The following table gives work function, mean nearest-neighbour distance and density of states near the Fermi level for each of 19 films with (11-20) faces that contain copper, as calculated at the r2SCAN level in the unnamed plane-wave code.

| crystal | crystal structure | film | work function (eV) | mean nearest-neighbour distance (Å) | DOS within 0.2 eV of the Fermi level (states/eV per atom) |
|---|---|---|---|---|---|
| Al3Cu3Ag(11-20) | R3m | 6.9 Å | 4.21 | 2.551 | 0.35 |
| InCuO2(11-20) | P3m1 | 7.0 Å | 4.71 | 1.965 | 0.58 |
| CuBi(11-20) | NiAs type | 8.8 Å | 4.22 | 2.631 | 0.27 |
| CuAuPdSn2(11-20) | P3m1 | 6.7 Å | 4.49 | 2.640 | 0.43 |
| Al3Cu2(11-20) | P-3m1 | 4.1 Å | 4.51 | 2.485 | 0.31 |
| MgZnCuP2(11-20) | – | 8 Å, Cu at the surface | 4.99 | 2.362 | 0.37 |
| AlCu(11-20) | WC type | 8.3 Å | 4.16 | 2.478 | 0.34 |
| Sr5Al3Cu2Ge5(11-20) | – | 11 Å, Cu at the surface | 3.26 | 2.651 | 0.26 |
| Al3Ga3Cu3Ir(11-20) | – | 8 Å, Ga at the surface | 4.75 | 2.452 | 0.25 |
| ScInCu(11-20) | P6_3/mmc | 4.5 Å | 4.17 | 2.726 | 0.98 |
| ZnCu(11-20) | R-3m | 5.3 Å | 4.29 | 2.463 | 0.31 |
| Al4CuPt(11-20) | R-3m | 4.1 Å | 4.52 | 2.430 | 0.54 |
| CuAuSn2(11-20) | P312 | 7.3 Å | 4.33 | 2.630 | 0.51 |
| La2CoCuO6(11-20) | R-3 | 5.5 Å | 5.36 | 1.941 | 0.16 |
| Al6Cu3Ir(11-20) | – | 8 Å, Al at the surface | 4.72 | 2.451 | 0.26 |
| Al6Ni2CuPt(11-20) | P3m1 | 8.2 Å | 4.81 | 2.419 | 0.36 |
| CuAu(11-20) | WC type | 7.1 Å | 4.80 | 2.554 | 0.31 |
| ThCu2(11-20) | P6/mmm | 10.8 Å | 3.69 | 2.657 | 0.80 |
| ScCu2N2Cl(11-20) | P-6m2 | 6.3 Å | 4.69 | 1.997 | 0.74 |

- The work function ranges from 3.26 eV for Sr5Al3Cu2Ge5(11-20) to 5.36 eV for La2CoCuO6(11-20).
- There is a general tendency for the mean nearest-neighbour distance to be smaller in crystals whose work function is larger.
- Not every pair follows the rule. For CuAuPdSn2(11-20) the work function is 4.49 eV and for AlCu(11-20) it is 4.16 eV, yet the mean nearest-neighbour distance of CuAuPdSn2(11-20) (2.640 Å) is larger than that of AlCu(11-20) (2.478 Å).